# Values of electron affinity, minimum direct gap and ionisation energy for films that contain tin

For 13 films that contain tin, the electron affinity, minimum direct gap and ionisation energy were computed with HSE06 using VASP 6.6.1, and the results are given in the table. The geometries come from an earlier relaxation with r2SCAN.

```
crystal,crystal structure,film,electron affinity (eV),minimum direct gap (eV),ionisation energy (eV)
SnO2(0001),P3_221,6.3 Å,6.0,3.0,8.9
Sn3N4(0001),P6_3/m,3.4 Å,4.5,2.4,6.8
TiSnS4(110),Imma,5.0 Å,4.8,1.8,6.6
Sn2Te5(010),C2/m,4.3 Å,3.7,1.7,5.3
SnPb4Te5(11-20),R-3m,9.1 Å,3.7,1.3,5.0
GeSn4Te4Se(11-20),R3m,8.7 Å,3.9,1.2,4.9
SiSn(100),Imm2,"8.4 Å, H-capped",3.2,1.7,4.9
SnPb2Se3(100),I4/mmm,8.6 Å,3.5,1.5,4.9
GeSn(001),Pmma,"12.3 Å, H-capped",4.3,0.6,4.9
ZnSnSb2(110),I-42d,8.9 Å,4.3,1.2,4.9
Sn4PbTe4Se(100),I4/mmm,8.8 Å,3.9,0.9,4.7
KSnAs(10-10),P6_3mc,3.6 Å,3.4,1.3,4.6
SrAlSnH(11-20),P3m1,8.9 Å,3.3,0.9,4.1
```

Values of the ionisation energy extend from 8.9 eV in the case of SnO2(0001) to 4.1 eV in the case of SrAlSnH(11-20). Crystals with a larger minimum direct gap generally have a higher ionisation energy as well. The tendency does not hold for KSnAs(10-10) and GeSn(001): KSnAs(10-10) has the larger minimum direct gap of the two, 1.3 eV against 0.6 eV, but its ionisation energy, 4.6 eV, is lower than that of GeSn(001), 4.9 eV.